**Density and band gap for a set of crystals of two elements**

For 12 crystals of two elements, I calculated the density and band gap with HSE06+D3 in VASP 6.6.1. The results are in the table below. The column for mean atomic mass requires no calculation, since it follows from the formula.

```
crystal            mean atomic mass (u)  density (g/cm³)  band gap (eV)
HfSe2 (R-3m)                     112.14              7.1           1.06
Sb2Te3 (P-3m1)                   125.26              6.3           0.62
BaO (rock salt)                   76.66              6.1           3.28
ZnSe (P6_222)                     72.18              5.8           1.72
Ga2Te5 (C2/m)                    111.06              5.7           0.86
ZrSe2 (CdI2 type)                 83.06              5.3           1.01
HgCl2 (Pnma)                      90.50              5.1           4.35
MgSe (rock salt)                  51.64              4.3           2.68
ZrS3 (P2_1/m)                     46.85              3.7           1.98
TiS3 (P2_1/m)                     36.01              3.2           1.05
GeF4 (C2/c)                       29.72              3.2           8.30
C5F4 (P2_1/c)                     15.12              2.0           4.08
```

The density ranges from 2.0 g/cm³ for C5F4 to 7.1 g/cm³ for HfSe2. The mean atomic mass and the density tend to rise together: crystals with a higher mean atomic mass mostly show a higher density. This does not hold for HgCl2 and ZnSe. The mean atomic mass of HgCl2 is higher, at 90.50 u against 72.18 u, but its density is lower, at 5.1 g/cm³ against 5.8 g/cm³. The lower density of HgCl2 compared with ZnSe comes from the space its atoms occupy. Each takes up 29.3 Å³ on average, against 20.5 Å³, and this outweighs their greater mass. Another exception is Ga2Te5, whose mean atomic mass of 111.06 u is higher than that of BaO (76.66 u), while its density (5.7 g/cm³) is nonetheless lower than the value for BaO (6.1 g/cm³). The explanation for Ga2Te5 being less dense than BaO, despite its heavier atoms, is the volume per atom: 32.5 Å³ for Ga2Te5 and 20.9 Å³ for BaO.